## Crystals that contain palladium: elastic constant C12, elastic constant C33 and longitudinal speed of sound

Below are the calculated elastic constant C12, elastic constant C33 and longitudinal speed of sound of 11 crystals that contain palladium. All values were obtained with PET-OMat-S in UPET.

| crystal | C12 (GPa) | C33 (GPa) | longitudinal speed of sound (km/s) |
|---|---|---|---|
| CoPdPt (P3m1) | 139 | 317.8 | 4.6 |
| FeNiPdPt (R3m) | 131 | 299.3 | 4.7 |
| FeCoPd2 (P4/mmm) | 131 | 220.1 | 5.1 |
| MnNi4Pd2Pt (P4mm) | 137 | 215.5 | 4.9 |
| FeCo2Pd (P4/mmm) | 157 | 211.7 | 5.4 |
| InPd4Bi (P-6m2) | 127 | 191.8 | 3.5 |
| Li2MgMnPd4 (R-3m) | 69 | 163.6 | 4.3 |
| MnAlNiPd (P4mm) | 117 | 159.7 | 5.2 |
| Li3Fe3PdO8 (R-3m) | 77 | 140.8 | 6.1 |
| NiPdGe4 (R-3m) | 83 | 126.5 | 4.2 |
| Mn3Pd3AsP2 (P-6) | 110 | 125.8 | 4.1 |

At 157 GPa, the elastic constant C12 of FeCo2Pd is the highest in the set. That of Li2MgMnPd4, 69 GPa, is the lowest. Where the elastic constant C33 is higher, the elastic constant C12 is usually higher as well.

The tendency does not hold for FeNiPdPt and FeCo2Pd. The elastic constant C33 of FeNiPdPt is higher, 299.3 GPa against 211.7 GPa, but its elastic constant C12, 131 GPa, is lower than that of FeCo2Pd, 157 GPa. Li2MgMnPd4 and Mn3Pd3AsP2 form a further exception: Li2MgMnPd4 has the higher elastic constant C33 (163.6 GPa against 125.8 GPa), yet its elastic constant C12 is lower than that of Mn3Pd3AsP2 (69 GPa against 110 GPa). The 3 crystals that contain cobalt have a mean elastic constant C12 of 142 GPa, the others one of 106 GPa. Whether every crystal listed here can be synthesized is not shown by calculations of this kind. Some are known only as hypothetical structures.